Calculated values of maximum gap near the Fermi level and distance to the site's neighbours are given below for 10 cadmium-doped crystals. All calculations were performed with PBEsol in GPAW 26.7.0.

```
crystal     crystal structure                             defect  max. gap near the Fermi level (eV)  mean distance to neighbours (Å)
AlIn2As3                 Imm2         Cd-doped, cell of 30 atoms                                 0.2                            2.598
MgGa2SnAs4              I-42m         Cd-doped, cell of 40 atoms                                 0.3                            2.610
BiSb3Se6                    –  Cd-doped, sheet, cell of 20 atoms                                 0.6                            2.845
LiGaSe2                 P-4m2         Cd-doped, cell of 32 atoms                                 1.1                            2.618
AlS                         –  Cd-doped, sheet, cell of 36 atoms                                 1.5                            2.547
LiGaTe2                 I-42d         Cd-doped, cell of 40 atoms                                 1.7                            2.780
ZnS                  wurtzite         Cd-doped, cell of 36 atoms                                 2.1                            2.481
AlN               zinc blende         Cd-doped, cell of 32 atoms                                 3.0                            2.159
MgZnSiO4           I2_12_12_1         Cd-doped, cell of 28 atoms                                 3.1                            2.157
AlF3                     Cmcm         Cd-doped, cell of 24 atoms                                 6.4                            2.115
```

In general, the maximum gap near the Fermi level is smaller where the distance to the site's neighbours is larger. One exception is given by Cd-doped LiGaTe2 and Cd-doped AlIn2As3, with values of distance to the site's neighbours of 2.780 Å and 2.598 Å and values of maximum gap near the Fermi level of 1.7 eV and 0.2 eV. Here the crystal with the larger distance to the site's neighbours, Cd-doped LiGaTe2, has the larger maximum gap near the Fermi level. Of the listed crystals, Cd-doped BiSb3Se6 has the largest distance to the site's neighbours, at 2.845 Å, and Cd-doped AlF3 the smallest, at 2.115 Å. A mean distance to the site's neighbours of 2.669 Å is found for the 3 crystals that contain gallium. For the others, the mean is 2.415 Å.